The table below lists the bulk modulus and elastic constant C11 of 15 crystals that contain aluminium. All values were calculated with SevenNet-l3i5 in SevenNet 0.13.0.

```
crystal              structure  bulk modulus (GPa)  C11 (GPa)
Sr5AlIn4                P4/mmm               28.30         35
AlGa6Sb7                    R3               27.41         53
CaLiAlCu                 F-43m               48.71         62
LiAlTe2                   R-3m               36.38         67
Al5In2Sb7                I-4m2               41.98         67
ScAlSb2                 P4/mmm               53.44         82
AlGa2P3                  I-4m2               78.06        140
ScHf3Al12                 P4mm               99.21        142
Al4CoAg                   R-3m              102.38        142
AlCoCu            half-Heusler              137.07        146
AlGaHg2O4                P-3m1              128.50        227
Al4Co3Pt                P4/mmm              183.17        231
YAlO3                       R3              130.64        262
AlCoO3        cubic perovskite              213.82        291
Hf3Nb3Al6C10             P-3m1              205.02        373
```

In general, the elastic constant C11 tends to be higher where the bulk modulus is higher. CaLiAlCu and LiAlTe2 do not follow the tendency. The bulk modulus is 48.71 GPa for CaLiAlCu and 36.38 GPa for LiAlTe2, so higher for CaLiAlCu, while the elastic constant C11 of CaLiAlCu (62 GPa) is lower than that of LiAlTe2 (67 GPa). Among the crystals in the table, 3 contain oxygen. Their mean elastic constant C11 is 260 GPa, compared with 128 GPa for the remainder. The values of the elastic constant C11 span the interval between 35 GPa, found for Sr5AlIn4, and 373 GPa, found for Hf3Nb3Al6C10.